# Ionisation energy and minimum direct gap calculated for films that contain cadmium

This memo collects calculated ionisation energy and minimum direct gap for 7 films that contain cadmium. The calculations were run with PBEsol+D3 in SIESTA. Structural relaxation was done in advance with PBEsol, and these calculations start from the relaxed structures.

```
crystal,crystal structure,film,ionisation energy (eV),minimum direct gap (eV)
MgCd3S4(010),P2_1/m,7.6 Å,5.121,0.6
Cd5Te3Se2(100),I-4m2,4.5 Å,5.463,2.0
Zn2CdSe2S(11-20),P3m1,8.1 Å,5.795,2.1
ZnCd2SeS2(100),I-4m2,4.1 Å,5.714,2.3
MgZnCd2S4(010),Cm,8.0 Å,6.323,2.5
CdSe2O5(001),C2/c,10.4 Å,6.549,3.1
CaCdF4(100),C2/m,12.5 Å,7.853,4.4
```

The ionisation energy ranges from 5.121 eV for MgCd3S4(010) to 7.853 eV for CaCdF4(100). The minimum direct gap and the ionisation energy mostly move in the same direction. A crystal with a larger minimum direct gap usually also has a higher ionisation energy. Compare ZnCd2SeS2(100) and Zn2CdSe2S(11-20): the minimum direct gap is larger for ZnCd2SeS2(100) (2.3 eV as opposed to 2.1 eV), yet the ionisation energy of ZnCd2SeS2(100) is lower, at 5.714 eV against 5.795 eV.